We calculated the change in volume per atom and distance to the site's neighbours of 12 point defects in crystals that contain indium. The calculations used PBE and were run in GPAW 26.7.0.

```
crystal,crystal structure,defect,change in volume (%),mean distance to neighbours (Å)
Cs2InAgCl6,Fm-3m,8.33% Se,1.459,2.642
In2Ge2O7,Fd-3m,"Pb-doped, cell of 44 atoms",1.430,2.288
InCuSe2,I-42d,12.5% Sn,0.836,2.753
InN,wurtzite,12.5% Sn,0.758,2.130
GaIn2As3,P3m1,"Ge-doped, cell of 36 atoms",0.508,2.594
In4AsP3,P-43m,"Si-doped, cell of 32 atoms",0.427,2.582
In4As3P,P-42m,"8.33% S, +1.6% biaxial strain in the (001) plane",0.212,2.704
InTe,I4/mcm,25% Br,0.048,2.893
Ga2In2SbAs3,Pm,"Cd-doped, cell of 32 atoms",-0.406,2.691
InP,I-4m2,"C-doped, −1.5% biaxial strain in the (001) plane, cell of 32 atoms",-1.884,2.228
Ga3InAs4,R3m,"Be-doped, cell of 32 atoms",-2.220,2.337
InBP2,P-4m2,"Si-doped, cell of 32 atoms",-2.243,2.296
```

Across these crystals, the change in volume per atom says little about the distance to the site's neighbours. The change in volume per atom is largest for Cs2InAgCl6 with 8.33% Se (1.459 %) and smallest for Si-doped InBP2 (-2.243 %). The 4 crystals that contain phosphorus have a mean change in volume per atom of -0.872 %. The others have a mean of 0.302 %.